Tabulated Poisson's ratio, longitudinal speed of sound, elastic constant C13 and mean nearest-neighbour distance of crystals of space group I4mm that contain carbon

For 9 crystals of space group I4mm that contain carbon, the Poisson's ratio, longitudinal speed of sound, elastic constant C13 and mean nearest-neighbour distance were calculated with PET-OMAD-S in UPET. The values are collected in the following table.

```
crystal   Poisson's ratio  longitudinal speed of sound (km/s)  C13 (GPa)  mean nearest-neighbour distance (Å)
TaNbWC3            0.3003                                 6.3     158.43                                2.177
Nb2VCN2            0.2732                                 8.0     118.47                                2.090
Zr2NbCN2           0.2534                                 7.7     106.73                                2.226
HfTaNbC3           0.2522                                 6.4     105.38                                2.218
Hf2NbCN2           0.2487                                 6.3     107.25                                2.215
Ti2NbCN2           0.2452                                 8.8     119.53                                2.098
Hf2NbC2N           0.2309                                 6.3      94.92                                2.243
HfTiNbC3           0.2282                                 7.3      98.76                                2.167
ZrHf2C2N           0.2166                                 6.4      86.75                                2.278
```

In general, a larger mean nearest-neighbour distance goes with a lower elastic constant C13, although the trend is not strict. The trend does not hold for TaNbWC3 and Nb2VCN2. Although the mean nearest-neighbour distance of TaNbWC3 is larger, at 2.177 Å compared with 2.090 Å, its elastic constant C13 is higher: 158.43 GPa against 118.47 GPa. The series Ti2NbCN2 2.098 Å, Zr2NbCN2 2.226 Å, Hf2NbCN2 2.215 Å differs in only one element, taken from successive rows of the same group. The mean nearest-neighbour distance shows no steady trend along it. The largest mean nearest-neighbour distance in the table belongs to ZrHf2C2N (2.278 Å), the smallest to Nb2VCN2 (2.090 Å).